This table holds calculated density of states near the Fermi level and Fermi velocity for 8 crystals that contain yttrium. The method is SCAN, the program GPAW. The structures were relaxed beforehand with PBEsol. Mean atomic masses are taken from the formulas, not from the calculations.

| crystal | structure | DOS within 0.2 eV of the Fermi level (states/eV per atom) | mean atomic mass (u) | mean Fermi velocity (×10⁵ m/s) |
|---|---|---|---|---|
| YInAg2 | Heusler | 0.31 | 104.9 | 8.0 |
| YInCu2 | Heusler | 0.31 | 82.7 | 7.4 |
| YInAu2 | Heusler | 0.39 | 149.4 | 9.1 |
| YS | rock salt | 0.42 | 60.5 | 9.3 |
| YAu | CsCl type | 0.50 | 142.9 | 7.3 |
| LuY | R-3m | 1.40 | 131.9 | 3.4 |
| LuY | WC type | 1.68 | 131.9 | 3.0 |
| LuY | CsCl type | 1.85 | 131.9 | 2.9 |

The Fermi velocity ranges from 2.9 ×10⁵ m/s for LuY (CsCl type) to 9.3 ×10⁵ m/s for YS. In most cases, the crystals with the higher Fermi velocity have the lower density of states near the Fermi level. Compare YS with YInCu2: Fermi velocity 9.3 ×10⁵ m/s against 7.4 ×10⁵ m/s, density of states near the Fermi level 0.42 states/eV per atom against 0.31 states/eV per atom. The Fermi velocity of YS is higher, and still its density of states near the Fermi level is higher. The series YInCu2 7.4 ×10⁵ m/s, YInAg2 8.0 ×10⁵ m/s, YInAu2 9.1 ×10⁵ m/s replaces one element by the next in its group, and each step raises the Fermi velocity. Averaged over the 3 crystals that contain lutetium, the Fermi velocity is 3.1 ×10⁵ m/s, against 8.2 ×10⁵ m/s for the others.